### A table of films that contain nitrogen with band gap, electron affinity and ionisation energy

The band gap, electron affinity and ionisation energy below are computed values. We got them with HSE06+D3(BJ) in the unnamed code, for 6 films that contain nitrogen. One thing to know: the crystal structures came from an earlier relaxation with PBEsol.

| crystal | crystal structure | film | band gap (eV) | electron affinity (eV) | ionisation energy (eV) |
|---|---|---|---|---|---|
| Y2ScGaN4(11-20) | R3m | 8.2 Å | 1.6 | 1.937 | 3.545 |
| SiGeSnN4(010) | P2_1/m | 7.8 Å | 1.2 | 5.105 | 6.292 |
| YSc3InN5(110) | I4mm | 6.9 Å | 2.0 | 2.085 | 4.042 |
| Sc5AlN6(100) | C2/m | 6.6 Å | 1.5 | 2.212 | 3.750 |
| Sc4InN5(100) | C2/m | 18.4 Å | 0.5 | 3.176 | 3.633 |
| AlN(001) | rock salt | 4.0 Å | 4.1 | 1.526 | 5.599 |

Which crystal has the highest ionisation energy? That's SiGeSnN4(010), at 6.292 eV. The lowest belongs to Y2ScGaN4(11-20), at 3.545 eV. Sort by the electron affinity and look at the ionisation energy. It jumps around. No clear relation.